For 16 point defects in crystals that contain nickel, the defect formation energy, outward shift of the neighbours, maximum shift of a host atom and density of states near the Fermi level were calculated at the PBEsol level using the unnamed plane-wave code. The results are collected in the following table.

| crystal | crystal structure | defect | defect formation energy (eV) | mean outward shift of neighbours (Å) | max. shift of a host atom (Å) | DOS within 0.4 eV of the Fermi level (states/eV per atom) |
|---|---|---|---|---|---|---|
| ZrNi3 | P6_3/mmc | Zr-on-Ni antisite, cell of 24 atoms | 4.150 | 0.080 | 0.18 | 0.537 |
| MnAl2Ni | P4/mmm | Al vacancy, cell of 31 atoms | 2.933 | -0.081 | 0.11 | 0.608 |
| CoNiSi4 | C2/m | Ni vacancy, cell of 35 atoms | 2.579 | -0.090 | 0.12 | 0.207 |
| FeNi | Fmmm | Ni vacancy (next to 6 Fe and 6 Ni), cell of 31 atoms | 2.024 | -0.028 | 0.07 | 1.014 |
| FeCoNi6 | P4/mmm | Ni vacancy (next to 4 Co and 8 Ni), cell of 31 atoms | 1.846 | -0.028 | 0.04 | 1.151 |
| SrNi2Ge | P6_3/mmc | Ni-on-Ge antisite, cell of 32 atoms | 1.645 | -0.017 | 0.05 | 0.661 |
| LiNiP2O7 | C2 | O vacancy (site 4 of 4), cell of 32 atoms | 1.513 | 0.799 | 0.83 | 0.254 |
| NiS | R3m | Ni-on-S antisite, cell of 30 atoms | 1.338 | -0.018 | 0.39 | 0.587 |
| Co3NiSi4 | R3 | Ni vacancy, cell of 31 atoms | 1.284 | -0.043 | 0.10 | 0.347 |
| NiPtSi2 | Pm | Si vacancy (next to 2 Ni, 4 Pt and 4 Si), cell of 23 atoms | 1.017 | -0.055 | 0.20 | 0.218 |
| Ni8Si3Ge | Pm | Ni vacancy (site 6 of 8), cell of 23 atoms | 0.947 | -0.034 | 0.16 | 0.451 |
| In2Ni6BiSb | Pmm2 | Ni vacancy (next to 2 Bi, 3 In, 5 Ni and 1 Sb), cell of 29 atoms | 0.573 | 0.011 | 0.15 | 0.613 |
| Al3Ni | Cmmm | Al vacancy (next to 8 Al and 4 Ni), cell of 47 atoms | 0.382 | -0.152 | 1.50 | 0.404 |
| Ni4CuAuSn2 | R-3m | Ni vacancy (next to 1 Au, 3 Cu, 6 Ni and 4 Sn), cell of 31 atoms | 0.075 | -0.021 | 0.27 | 0.521 |
| FeCo8Ni3 | P-31m | Co-on-Ni antisite (site 2 of 2), cell of 36 atoms | -0.030 | -0.004 | 0.01 | 1.074 |
| NiTe | NiAs type | Ni vacancy, +0.5% biaxial strain in the (0001) plane, cell of 31 atoms | -0.332 | -0.004 | 0.05 | 0.617 |

The density of states near the Fermi level is highest for the Ni vacancy in FeCoNi6 and lowest for the Ni vacancy in CoNiSi4, at 1.151 states/eV per atom and 0.207 states/eV per atom respectively. As a rule, though not without exception, a crystal with a higher density of states near the Fermi level has a smaller maximum shift of a host atom. The trend does not hold for every pair. The Ni-on-S antisite in NiS has the higher density of states near the Fermi level (0.587 states/eV per atom against 0.207 states/eV per atom), yet its maximum shift of a host atom is larger than that of the Ni vacancy in CoNiSi4 (0.39 Å against 0.12 Å). The mean density of states near the Fermi level is 1.080 states/eV per atom over the 3 crystals that contain iron and 0.463 states/eV per atom over the rest. All defects are taken as neutral. Their energies are given for exchange of atoms with the pure elements.